For 7 crystals of three elements, we collect here the effective electron mass and minimum direct gap as obtained from PBE+U calculations carried out in SIESTA. The crystal structures entering these calculations had been relaxed with r2SCAN in a prior step. The mean atomic mass simply reflects the formula of each crystal and is not a calculated result.

```
crystal         structure  electron mass (mₑ)  minimum direct gap (eV)  mean atomic mass (u)
SnSiO4              P-3m1               0.458                      1.7                    35
SnPbO3   cubic perovskite               0.231                      2.2                    75
PbZrO3   cubic perovskite               0.275                      2.4                    69
HfPbO3   cubic perovskite               0.270                      2.5                    87
TiSiO4              P-3m1               1.401                      3.7                    23
ZrHf3O8              Immm               0.861                      3.7                    63
HfSiO4              P-3m1               1.024                      4.1                    45
```

Crystals with a larger effective electron mass tend to have a larger minimum direct gap as well. An example of an exception is provided by SnSiO4 and HfPbO3. The effective electron mass is larger for SnSiO4 (0.458 mₑ) than for HfPbO3 (0.270 mₑ), but the minimum direct gap is smaller for SnSiO4, at 1.7 eV against 2.5 eV.